The table lists the change in volume per atom and maximum gap near the Fermi level of 12 point defects in crystals that contain oxygen, calculated with PBE in VASP.

```
crystal    crystal structure                      defect  change in volume (%)  max. gap near the Fermi level (eV)
TaNbO5                  P2/m                        5% H                  −0.2                               2.704
Na2ZnGeO4               C2/m  Cu-doped, cell of 32 atoms                  −0.2                               0.657
AlGa2InO6                 R3  Si-doped, cell of 40 atoms                   0.2                               2.192
Y2O3                    R-3c  Hg-doped, cell of 30 atoms                   0.7                               2.726
GeSnO4                  Cmmm   N-doped, cell of 24 atoms                   0.9                               0.691
LuTaO4                  C2/c  Ca-doped, cell of 24 atoms                   2.0                               4.083
LiNbO3                   R3c  Na-doped, cell of 40 atoms                   2.1                               3.458
LiInO2              I4_1/amd                      25% Zn                   2.8                               1.065
AlGa3O6                   R3  In-doped, cell of 40 atoms                   3.1                               2.606
LiMg6GaO8             P4/mmm  In-doped, cell of 32 atoms                   4.8                               1.664
Mg3ZnO4               P2_1/m   P-doped, cell of 32 atoms                   6.0                               1.347
TiSnPb2O6               I4mm                     16.7% F                   9.3                               1.427
```

The largest maximum gap near the Fermi level in the table belongs to Ca-doped LuTaO4 (4.083 eV), the smallest to Cu-doped Na2ZnGeO4 (0.657 eV). No clear tendency links the change in volume per atom of these crystals to their maximum gap near the Fermi level.